## Single layers that contain sulfur and their band gap and effective electron mass

This table gives band gap and effective electron mass for 14 single layers that contain sulfur. The values are not measured. They were calculated with PBEsol, using GPAW.

```
crystal        band gap (eV)  electron mass (mₑ)
Zr3HfSe6S2             0.356                0.29
ZrPtSn2Se4S4           0.570                0.39
Ge2Bi2S5               0.598                0.15
Sb2As2Te2SeS3          0.661                0.25
As4Se5S                0.672                0.10
CdS                    0.737                0.50
ScGe2SbS5              0.789                1.33
Al8Te4SeS3             1.038                0.45
InSiTeS2               1.528                0.48
SiS2                   1.570                0.27
WMo3Se2S6              1.670                0.50
In2S3                  1.726                0.25
In4SeS3                1.866                0.22
Ta2BiAsS4O4            2.199                0.53
```

Of all crystals in the table, ScGe2SbS5 has the largest effective electron mass and As4Se5S the smallest. Knowing the effective electron mass of a crystal in this table does not tell us much about its band gap.